# Density and volume per atom for a set of crystals of space group Immm

This table gives calculated values of density and volume per atom for 7 crystals of space group Immm. The calculations were done with PBE in the unnamed plane-wave code. The mean atomic mass in the table is not a result of the calculations. It follows directly from the chemical formula.

| crystal | density (g/cm³) | mean atomic mass (u) | volume per atom (Å³) |
|---|---|---|---|
| Ag | 10.01 | 107.9 | 17.9 |
| Na2Y | 2.12 | 45.0 | 35.2 |
| Li | 0.57 | 6.9 | 20.2 |
| Bi | 10.87 | 209.0 | 31.9 |
| LiGeN | 2.72 | 31.2 | 19.0 |
| Sb | 7.43 | 121.8 | 27.2 |
| SnTe3 | 5.63 | 125.4 | 37.0 |

Broadly speaking, where the mean atomic mass is higher, the density is higher as well. Not every pair follows this. The density of SnTe3 (5.63 g/cm³) is lower than that of Ag (10.01 g/cm³), even though SnTe3 has a higher mean atomic mass, 125.4 u against 107.9 u. The volume per atom explains this result. For SnTe3 it is 37.0 Å³, and for Ag it is 17.9 Å³. As density is mean atomic mass divided by volume per atom, the roomier packing of SnTe3 makes it the less dense crystal, despite its heavier atoms. The highest density in this table is that of Bi, 10.87 g/cm³, while the lowest is that of Li, 0.57 g/cm³.